We calculate the minimum direct gaps of 10 crystals that contain oxygen with MS2, running VASP, and collect the results in this table. A prior relaxation with PBE provides the crystal structures for these calculations. The mean atomic mass column needs only the formula of each crystal, not a calculation.

| crystal | minimum direct gap (eV) | mean atomic mass (u) |
|---|---|---|
| MgZrAl2O6 (R32) | 4.019 | 26.5 |
| TiO2 (P6_222) | 3.785 | 26.6 |
| GeO2 (P4_32_12) | 3.602 | 34.9 |
| Sr2TiSnO6 (P4/mmm) | 3.287 | 43.8 |
| TaAlO4 (Pc) | 3.451 | 45.3 |
| AlTlSiO4 (P6_3) | 4.451 | 46.2 |
| HfTiO4 (P-4m2) | 2.777 | 48.4 |
| SrCu2O2 (I4_1/amd) | 1.960 | 49.3 |
| BaCu2O2 (I4_1/amd) | 1.463 | 59.3 |
| Ba2ScTaO6 (Amm2) | 1.913 | 59.7 |

The mean atomic mass and the minimum direct gap tend to move in opposite directions: a higher mean atomic mass usually comes with a smaller minimum direct gap. AlTlSiO4 breaks the pattern relative to GeO2. Its mean atomic mass is higher (46.2 u against 34.9 u), while its minimum direct gap is larger (4.451 eV against 3.602 eV).